I ran MACE-MPA-0+D3(BJ) calculations in MACE for 7 crystals of space group Pmc2_1, and the table gives the resulting Young's modulus, formation energy, mean nearest-neighbour distance and bulk modulus.

```
crystal,Young's modulus (GPa),formation energy (eV/atom),mean nearest-neighbour distance (Å),bulk modulus (GPa)
HfTiO4,70.8,-3.34,1.915,88.5
ZrTiO4,58.3,-3.23,1.923,43.3
MgZnSnO4,119.6,-2.08,1.972,94.0
CsRbAs2O4,21.5,-1.68,2.069,19.4
Sb2SeSI2,26.8,-0.53,2.760,21.7
Ga2SbP,94.1,-0.24,2.439,71.3
Ga2SbAs,78.8,-0.20,2.513,60.9
```

The highest formation energy in the table belongs to Ga2SbAs (-0.20 eV/atom), and the lowest to HfTiO4 (-3.34 eV/atom). There is a general tendency for the mean nearest-neighbour distance to be larger in crystals whose formation energy is higher, with some departures. An exception is Ga2SbP: its formation energy (-0.24 eV/atom) is higher than that of Sb2SeSI2 (-0.53 eV/atom), yet its mean nearest-neighbour distance (2.439 Å) is smaller than that of Sb2SeSI2 (2.760 Å). The 4 crystals that contain oxygen have a mean formation energy of -2.58 eV/atom, against -0.32 eV/atom for the others.